The table lists the longitudinal speed of sound, formation energy and volume per atom of 16 crystals of space group Im-3m. All values were calculated with PBEsol in Quantum ESPRESSO.

| crystal | longitudinal speed of sound (km/s) | formation energy (eV/atom) | volume per atom (Å³) |
|---|---|---|---|
| Cs3RbI4 | 2.3 | −1.6886 | 44.688 |
| Cs4I3Br | 2.3 | −1.7525 | 43.996 |
| Cs4ICl3 | 2.6 | −1.9023 | 37.266 |
| CsRb3Cl4 | 3.1 | −1.9671 | 30.571 |
| Ta7W | 4.3 | −0.0117 | 17.320 |
| YSc3Ag4 | 4.4 | −0.3016 | 20.274 |
| Mg4AuRh3 | 4.9 | −0.4781 | 15.086 |
| Sc4Cu3Ag | 5.1 | −0.2642 | 17.225 |
| Sc3ZrRu4 | 5.7 | −0.5646 | 16.071 |
| Al4Ni3Pt | 5.8 | −0.7086 | 12.492 |
| ScZr3Ru4 | 5.8 | −0.6513 | 16.623 |
| Al3Ni4Sn | 6.0 | −0.4720 | 12.643 |
| TiAl3Ru4 | 6.7 | −0.6907 | 13.402 |
| Ti3Ru4Si | 6.9 | −0.8248 | 13.566 |
| Al3Ru4Si | 7.0 | −0.6855 | 12.858 |
| AlRu4Si3 | 7.1 | −0.7353 | 12.398 |

The crystals that contain caesium number 4. They have a mean longitudinal speed of sound of 2.6 km/s. For the rest it is 5.8 km/s. In most pairs of crystals, the one with the higher longitudinal speed of sound has the smaller volume per atom. Ti3Ru4Si is an exception. Its longitudinal speed of sound is higher than that of Al4Ni3Pt, 6.9 km/s against 5.8 km/s. Yet its volume per atom is larger, 13.566 Å³ against 12.492 Å³.